### Antimony vacancies in crystals that contain antimony: density of states near the Fermi level and maximum shift of a host atom

Data: density of states near the Fermi level and maximum shift of a host atom of 6 antimony vacancies in crystals that contain antimony, each value calculated in VASP with LDA.

```
crystal     crystal structure                                      defect  DOS within 0.4 eV of the Fermi level (states/eV per atom)  max. shift of a host atom (Å)
AlInSbP                   R3m                Sb vacancy, cell of 27 atoms                                                        0.2                          0.660
Ga2InSbAs2               P3m1                Sb vacancy, cell of 23 atoms                                                        0.1                          0.377
HgPd2Sb               Heusler                Sb vacancy, cell of 31 atoms                                                        0.4                          0.209
In2SbAs3                P-6m2                Sb vacancy, cell of 23 atoms                                                        0.5                          0.158
In3Sb              Cu3Au type                Sb vacancy, cell of 31 atoms                                                        0.5                          0.067
TiMnPd2Sb2                R3m  Sb vacancy (site 2 of 2), cell of 23 atoms                                                        0.5                          0.065
```

The maximum shift of a host atom ranges from 0.065 Å for the Sb vacancy in TiMnPd2Sb2 to 0.660 Å for the Sb vacancy in AlInSbP. A larger maximum shift of a host atom generally goes with a lower density of states near the Fermi level. The Sb vacancy in AlInSbP and the Sb vacancy in Ga2InSbAs2 run against this tendency. The Sb vacancy in AlInSbP has the larger maximum shift of a host atom, 0.660 Å against 0.377 Å, but its density of states near the Fermi level, 0.2 states/eV per atom, is higher than the 0.1 states/eV per atom of the Sb vacancy in Ga2InSbAs2.